## Change in volume per atom and substitution energy of nickel-doped crystals from calculation

I ran HSE06 calculations in the unnamed code for 9 nickel-doped crystals, and the table gives the change in volume per atom and substitution energy that came out of them.

| crystal | crystal structure | defect | change in volume (%) | substitution energy (eV) |
|---|---|---|---|---|
| WN | WC type | Ni-doped, cell of 36 atoms | -0.305 | -1.801 |
| Zn2Al7 | P-31m | Ni-doped, cell of 27 atoms | -2.201 | -0.907 |
| CuSn | NiAs type | Ni-doped, cell of 32 atoms | -1.002 | -0.632 |
| PdSe2 | Pa-3 | Ni-doped, cell of 24 atoms | -1.875 | 0.291 |
| Rh | fcc | Ni-doped, cell of 27 atoms | -0.594 | 0.672 |
| CdSiP2 | I-42d | Ni-doped, cell of 40 atoms | -2.250 | 0.746 |
| NbAl3 | I4/mmm | Ni-doped, cell of 36 atoms | -0.453 | 1.513 |
| Ru2B3 | P6_3/mmc | Ni-doped, cell of 40 atoms | -0.518 | 1.920 |
| WSi2 | I4/mmm | Ni-doped, cell of 27 atoms | -0.497 | 2.060 |

The highest substitution energy in the table belongs to Ni-doped WSi2, at 2.060 eV, and the lowest to Ni-doped WN, at -1.801 eV. If I sort the crystals by substitution energy, the changes in volume per atom show no clear pattern along the list.

The defect energies assume that atoms are exchanged with the pure elements, and the defects carry no charge.